**Crystals that contain silicon: formation energy and mean nearest-neighbour distance**

Using VASP 6.6.1 with rMS-RPBEl, we calculated the formation energy and mean nearest-neighbour distance of 15 crystals that contain silicon. Here are the numbers. We list the mean atomic mass for reference. It is taken from the formula rather than computed.

| crystal | structure | formation energy (eV/atom) | mean atomic mass (u) | mean nearest-neighbour distance (Å) |
|---|---|---|---|---|
| FeRuSi4 | P4/mmm | -0.3482 | 45 | 2.36 |
| RuSi2 | P4/mmm | -0.4241 | 52 | 2.38 |
| PdSi | Pnma | -0.5629 | 67 | 2.44 |
| LiCo2Si | Heusler | -0.3710 | 38 | 2.35 |
| Ba2SiO4 | I4/mmm | -2.5334 | 52 | 2.08 |
| PtSi | Pnma | -0.6880 | 112 | 2.43 |
| Pt4Si3Ge5 | P-43m | -0.3872 | 102 | 2.55 |
| Pt4Si5Ge3 | P-43m | -0.4012 | 95 | 2.51 |
| MgSiSe3 | R-3 | -0.5603 | 58 | 2.51 |
| PdPtSi2 | Pmn2_1 | -0.6369 | 89 | 2.43 |
| Ca2SiO4 | I4/mmm | -2.7513 | 25 | 1.97 |
| FeSi2 | P4/mmm | -0.3537 | 37 | 2.34 |
| Mg2SiGeSe6 | R3 | -0.5043 | 62 | 2.52 |
| FeRuSi4 | Pmma | -0.3667 | 45 | 2.34 |
| Sr2SiO4 | I4/mmm | -2.6475 | 38 | 2.05 |

Looking at the mean nearest-neighbour distance, Pt4Si3Ge5 comes out on top with 2.55 Å, and Ca2SiO4 comes last with 1.97 Å. As a rule of thumb for this table, the larger the mean nearest-neighbour distance, the higher the mean atomic mass, although the trend is not strict. One exception is Mg2SiGeSe6 compared with PtSi: Mg2SiGeSe6 has the larger mean nearest-neighbour distance of the two (2.52 Å against 2.43 Å), yet its mean atomic mass is lower (62 u against 112 u). The mean nearest-neighbour distance barely differs between PdSi (2.44 Å) and PtSi (2.43 Å), yet the mean atomic mass is 67 u for the first and 112 u for the second. For the series Ca2SiO4 1.97 Å, Sr2SiO4 2.05 Å, Ba2SiO4 2.08 Å, replacing the element with the next one down the group raises the mean nearest-neighbour distance every time.